# Computed values for crystals of three elements: maximum atomic spin moments

For 9 crystals of three elements I ran AM05 calculations in SIESTA. The table shows the resulting maximum atomic spin moments. All geometries had been relaxed with LDA before I ran these calculations. The mean atomic mass in the table is taken from the formula and is not a calculation result.

```
crystal           mean atomic mass (u)  max. spin moment of an atom (μB)
Li2MnO3 (C2/m)                      19                             2.462
FeNi2Pt (Pmmm)                      92                             2.807
Be5CoO6 (Cm)                        17                             2.392
Nb4CrN5 (R-3m)                      49                             1.853
Co4Ni3Cu (Pmmm)                     59                             1.608
Li2CrO3 (C2/m)                      19                             1.624
Ni7CuC2 (P4/mmm)                    50                             0.555
Fe7CuC2 (P4/mmm)                    48                             2.954
Mn4Ni3Pd (Im-3m)                    63                             3.322
```

Of all the entries, Mn4Ni3Pd comes out with the largest maximum atomic spin moment (3.322 μB), while the smallest maximum atomic spin moment belongs to Ni7CuC2 (0.555 μB). For these entries the mean atomic mass and the maximum atomic spin moment look unrelated, at least without a clear trend one way or the other.